### Calculated ionisation energy, minimum direct gap and electron affinity of films that contain oxygen

Below are optB88-vdW values of ionisation energy, minimum direct gap and electron affinity for 8 films that contain oxygen, all calculated with SIESTA. The geometries come from a prior relaxation with PBEsol.

```
crystal         crystal structure    film  ionisation energy (eV)  minimum direct gap (eV)  electron affinity (eV)
HfGeO4(100)                  Cmmm   9.8 Å                   7.831                     0.62                   7.215
ZrGeO4(001)                I4_1/a   5.3 Å                   7.502                     3.74                   3.868
LaNbSi2O8(100)              I-4m2  10.3 Å                   7.058                     2.49                   4.630
LiNbO3(0001)                  R-3  18.9 Å                   6.926                     3.92                   3.003
Ta2O5(110)                   Cmmm   3.7 Å                   6.702                     2.76                   3.956
YAlO3(11-20)                 R-3c   7.9 Å                   6.615                     4.07                   2.545
TiO2(001)                    Pnma  13.5 Å                   6.606                     2.73                   3.953
Y2O3(001)                 P-42_1c   5.9 Å                   4.139                     2.89                   1.391
```

Crystals with a larger electron affinity tend to have a smaller minimum direct gap. Compared with Y2O3(001), LiNbO3(0001) has a larger electron affinity (3.003 eV versus 1.391 eV) and yet a larger minimum direct gap (3.92 eV versus 2.89 eV).